We calculated the defect formation energy, maximum shift of a host atom and outward shift of the neighbours of 13 nitrogen vacancies in crystals that contain nitrogen with PBEsol, using VASP, and the results are collected in the following table.

```
crystal    crystal structure                                                    defect  defect formation energy (eV)  max. shift of a host atom (Å)  mean outward shift of neighbours (Å)
YIn2N3                 P-3m1        N vacancy (next to 3 In and 3 Y), cell of 23 atoms                          2.82                          0.065                                   0.0
Ta3Nb2CN4               P3m1                 N vacancy (site 4 of 4), cell of 39 atoms                          4.34                          0.021                                   0.0
Al7GaN8                   Pm                 N vacancy (site 1 of 8), cell of 31 atoms                          6.05                          0.037                                   0.0
Sc3AlN4               P4/mmm                N vacancy (next to 6 Sc), cell of 31 atoms                          3.99                          0.059                                   0.1
HfTiCN                 I-4m2       N vacancy (next to 4 Hf and 2 Ti), cell of 31 atoms                          3.71                          0.067                                   0.1
GaInN2                  P3m1                 N vacancy (site 3 of 6), cell of 35 atoms                          3.28                          0.147                                   0.0
AlIn2N3                   Cm                 N vacancy (site 2 of 6), cell of 35 atoms                          2.83                          0.279                                   0.0
HfIN                       –                        N vacancy, sheet, cell of 23 atoms                          3.60                          0.076                                   0.0
TiTaCN                   R3m                               N vacancy, cell of 27 atoms                          2.23                          0.086                                   0.1
TaNb5N6                 Pmm2                 N vacancy (site 2 of 4), cell of 23 atoms                          4.95                          0.015                                   0.0
YSc2In2N5                 Cm  N vacancy (next to 1 In, 3 Sc and 2 Y), cell of 29 atoms                          3.33                          0.181                                   0.1
Ta5NbN6                 Pmm2                 N vacancy (site 3 of 4), cell of 23 atoms                          5.06                          0.021                                   0.0
Sc2AlInN4               Pmm2                 N vacancy (site 1 of 4), cell of 31 atoms                          2.64                          0.319                                   0.0
```

The maximum shift of a host atom is largest for the N vacancy in Sc2AlInN4 (0.319 Å) and smallest for the N vacancy in TaNb5N6 (0.015 Å). The data indicate an inverse tendency: where the maximum shift of a host atom is larger, the defect formation energy is mostly lower. One departure from the trend involves the N vacancy in AlIn2N3 and the N vacancy in TiTaCN: the N vacancy in AlIn2N3 has the larger maximum shift of a host atom of the two (0.279 Å versus 0.086 Å) but the higher defect formation energy (2.83 eV versus 2.23 eV). Those 5 crystals that contain indium show a mean maximum shift of a host atom of 0.198 Å, whereas the others show 0.048 Å. The defects considered are in the neutral charge state. Their energies are given for atoms exchanged with the pure elements.